Calculations with PBE+D3(BJ), run in GPAW 26.7.0, provide the density of states near the Fermi level and substitution energy of the 8 point defects in crystals that contain molybdenum below.

```
crystal     crystal structure                      defect  DOS within 0.4 eV of the Fermi level (states/eV per atom)  substitution energy (eV)
TiMoSe4                 P-6m2  Sc-doped, cell of 24 atoms                                                      0.562                      −0.2
ZrMoS4                   Pmmn  Hf-doped, cell of 24 atoms                                                      0.559                       0.1
TiMoSe2S2               P-6m2  Br-doped, cell of 24 atoms                                                      0.420                      −0.3
Nb2Mo2Se7S               P3m1  Te-doped, cell of 36 atoms                                                      0.395                       0.6
NbMoSe3S                 P3m1   I-doped, cell of 24 atoms                                                      0.355                       0.5
TiMoSe3S                 P3m1   P-doped, cell of 24 atoms                                                      0.296                       1.6
NbW2MoSe8               P-6m2  Br-doped, cell of 36 atoms                                                      0.285                       0.9
TaMoS4                  P-6m2   Y-doped, cell of 24 atoms                                                      0.252                       0.7
```

The table shows a tendency for the density of states near the Fermi level to be lower when the substitution energy is higher. P-doped TiMoSe3S runs against this trend. Its substitution energy is higher than that of Y-doped TaMoS4 (1.6 eV against 0.7 eV), yet its density of states near the Fermi level is higher (0.296 states/eV per atom against 0.252 states/eV per atom). Of all entries, Sc-doped TiMoSe4 has the highest density of states near the Fermi level (0.562 states/eV per atom) and Y-doped TaMoS4 the lowest density of states near the Fermi level (0.252 states/eV per atom). All defects carry no charge. Their energies assume that atoms are exchanged with the pure elements.